We ran PET-OMat-S calculations in UPET for 15 crystals of four elements. The table shows the resulting volume per atom and transverse speed of sound. The mean atomic mass follows directly from each formula.

| crystal | volume per atom (Å³) | transverse speed of sound (km/s) | mean atomic mass (u) |
|---|---|---|---|
| AlInSbAs (P3m1) | 29.73 | 2.35 | 84.6 |
| InCuTeS (Cc) | 26.05 | 1.99 | 84.5 |
| MnFeCo3Pd3 (P4mm) | 13.10 | 2.57 | 75.9 |
| RuMoSiGe (Pmm2) | 14.05 | 2.63 | 74.4 |
| ZrNbSiGe (Pmm2) | 17.74 | 2.45 | 71.2 |
| KBaTa2O6 (Fm-3m) | 13.59 | 3.63 | 63.4 |
| KLaHf2O6 (Pmm2) | 14.09 | 3.32 | 63.1 |
| TaNbAl12W2 (Pmmm) | 15.59 | 3.45 | 60.3 |
| YAl3NiPd (P6_3/mmc) | 16.87 | 3.39 | 55.8 |
| TiCrWN3 (P-3m1) | 9.55 | 3.05 | 54.3 |
| Al3SbAsP (Imm2) | 24.64 | 3.20 | 51.4 |
| Mg2Zn2TeS3 (P3m1) | 23.97 | 2.48 | 50.4 |
| CdCu2SiS4 (Ama2) | 20.54 | 1.91 | 49.5 |
| Sc2Ga2InN5 (R-3m) | 11.15 | 4.00 | 41.4 |
| TiV3Al2C2 (P3m1) | 12.48 | 5.03 | 34.8 |

In this table, the volume per atom tends to drop as the transverse speed of sound rises. Compare YAl3NiPd (transverse speed of sound 3.39 km/s, volume per atom 16.87 Å³) with MnFeCo3Pd3 (transverse speed of sound 2.57 km/s, volume per atom 13.10 Å³). Here the crystal with the higher transverse speed of sound has the larger volume per atom.